**Results for point defects in crystals that contain germanium (density of states near the Fermi level and defect formation energy)**

What follows are calculated density of states near the Fermi level and defect formation energy for 9 point defects in crystals that contain germanium. I did the calculations in VASP at the LDA level.

| crystal | crystal structure | defect | DOS within 0.4 eV of the Fermi level (states/eV per atom) | defect formation energy (eV) |
|---|---|---|---|---|
| Sc4Co7Ge6 | Im-3m | Sc vacancy, cell of 33 atoms | 0.71 | 4.2 |
| CuGeAs | half-Heusler | N interstitial, cell of 25 atoms | 0.32 | 1.6 |
| Pt2SiGe | Pmc2_1 | Si-on-Pt antisite (next to 2 Ge, 4 Pt and 4 Si), cell of 32 atoms | 0.29 | 2.7 |
| PdPtSiGe | Pm | Si vacancy (next to 2 Pd and 4 Pt), cell of 31 atoms | 0.26 | 1.5 |
| W2MoSi5Ge | Fmm2 | Ge-on-W antisite, cell of 27 atoms | 0.25 | 5.0 |
| GeSn3 | P2/m | Ge vacancy, cell of 31 atoms | 0.24 | 1.0 |
| SiGe7Sn4 | P3m1 | Sn-on-Ge antisite (site 1 of 7), cell of 36 atoms | 0.16 | 0.3 |
| Si2GeC | R3m | Si vacancy (4-fold site), cell of 27 atoms | 0.16 | −2.1 |
| Ge2Sn | P3m1 | Ge-on-Sn antisite (site 2 of 2), cell of 24 atoms | 0.09 | 0.1 |

I see a general trend: a higher density of states near the Fermi level usually comes with a higher defect formation energy. One case that goes against this is the N interstitial in CuGeAs and the Ge-on-W antisite in W2MoSi5Ge: the N interstitial in CuGeAs has the higher density of states near the Fermi level of the two (0.32 states/eV per atom against 0.25 states/eV per atom), yet its defect formation energy of 1.6 eV is lower than the 5.0 eV of the Ge-on-W antisite in W2MoSi5Ge. I get the highest density of states near the Fermi level for the Sc vacancy in Sc4Co7Ge6 (0.71 states/eV per atom) and the lowest density of states near the Fermi level for the Ge-on-Sn antisite in Ge2Sn (0.09 states/eV per atom). For the defect energies, atoms are exchanged with the pure elements, and the defects carry no charge.